For this exercise, the work function, surface energy and density of states near the Fermi level of 14 films that contain cadmium were calculated with PBEsol, using VASP, and collected in the table below.

```
crystal,crystal structure,film,work function (eV),surface energy (J/m²),DOS within 0.2 eV of the Fermi level (states/eV per atom)
ZrCd2(110),I4/mmm,4.4 Å,3.92,1.28,1.34
CrCdTe2(010),R3m,8.9 Å,4.67,0.21,0.31
Al4Cd(10-11),R-3m,5.0 Å,4.07,0.82,0.28
Mn2CdSi(110),P4/mmm,7.7 Å,4.49,1.49,0.74
MnCdCoSi(110),P4mm,7.8 Å,4.52,1.67,0.68
CdPb(11-20),R-3m,6.8 Å,3.79,0.38,0.45
La2CdRh2(100),P4/mbm,11.4 Å,2.66,1.09,0.59
Cd3Se2S(11-20),P-3m1,5.9 Å,5.00,0.71,0.34
YCdPt(110),I4mm,7.8 Å,3.89,1.01,0.64
CdCuS2(11-20),P3m1,7.6 Å,5.72,0.37,0.51
Sc4CdPb(11-20),P-6m2,5.0 Å,3.57,1.13,1.89
LiCdSn(11-20),P6_3/mmc,7.2 Å,4.35,0.53,0.42
La2CdPd4Pb(10-10),P-3m1,8.1 Å,3.50,1.32,0.67
ScCd(110),CsCl type,9.9 Å,3.93,1.29,1.43
```

Reading down the column, we found the highest density of states near the Fermi level for Sc4CdPb(11-20) (1.89 states/eV per atom) and the lowest density of states near the Fermi level for Al4Cd(10-11) (0.28 states/eV per atom). On the whole, the density of states near the Fermi level was higher where the surface energy was higher. This did not hold for Al4Cd(10-11) and CdCuS2(11-20). Although the surface energy was higher for Al4Cd(10-11) (0.82 J/m²) than for CdCuS2(11-20) (0.37 J/m²), the density of states near the Fermi level of Al4Cd(10-11) (0.28 states/eV per atom) was lower than that of CdCuS2(11-20) (0.51 states/eV per atom).